Here we look at 6 crystals that contain fluorine. For each one, the table gives the shear modulus, elastic constant C11 and Debye temperature, calculated with PBE+U using SIESTA.

```
crystal,shear modulus (GPa),C11 (GPa),elastic Debye temperature (K)
CsMgF3 (cubic perovskite),39,106,383.03
CsMnF3 (cubic perovskite),34,115,342.39
CsCaF3 (cubic perovskite),27,104,322.15
HfNF (half-Heusler),94,474,449.82
ZrZnF6 (Fm-3m),31,201,396.62
CsCdF3 (cubic perovskite),29,117,291.87
```

As a general tendency, the Debye temperature is higher where the shear modulus is higher. The trend is not followed by CsMgF3 and ZrZnF6. The shear modulus of CsMgF3 is higher (39 GPa, against 31 GPa for ZrZnF6), while the Debye temperature of CsMgF3, at 383.03 K, is lower than the 396.62 K of ZrZnF6.